## Results for crystals that contain scandium: density, mean nearest-neighbour distance and formation energy

This table holds calculated density, mean nearest-neighbour distance and formation energy for 11 crystals that contain scandium. The calculations used SevenNet-l3i5 and were run in SevenNet.

```
crystal     structure  density (g/cm³)  mean nearest-neighbour distance (Å)  formation energy (eV/atom)
Sc2InAs2P       P-6m2            4.043                                2.575                     -0.5927
La2YScO6           Pm            4.954                                2.158                     -3.4306
Sc2AlGa2N5      I-4m2            4.269                                1.997                     -1.0730
Sc2Al2InN5       C2/m            5.102                                2.100                     -1.1038
Y2ScGaN4         R-3m            5.694                                2.303                     -1.3076
Y3ScO6             R3            4.800                                2.183                     -3.5041
ScNbPb2O6        Pmm2            7.475                                2.059                     -2.2479
ScAlN2         P4/mmm            4.068                                2.168                     -1.4277
YSc2AlN4         P2/m            4.595                                2.234                     -1.5352
ScNbRu2       Heusler            8.693                                2.763                     -0.5413
Sc4S3O3          P2/m            3.413                                2.258                     -2.4219
```

ScNbRu2 and Sc4S3O3 mark the two ends of the density range. The value is 8.693 g/cm³ for ScNbRu2 and 3.413 g/cm³ for Sc4S3O3. In this table the density and the formation energy show no clear relation.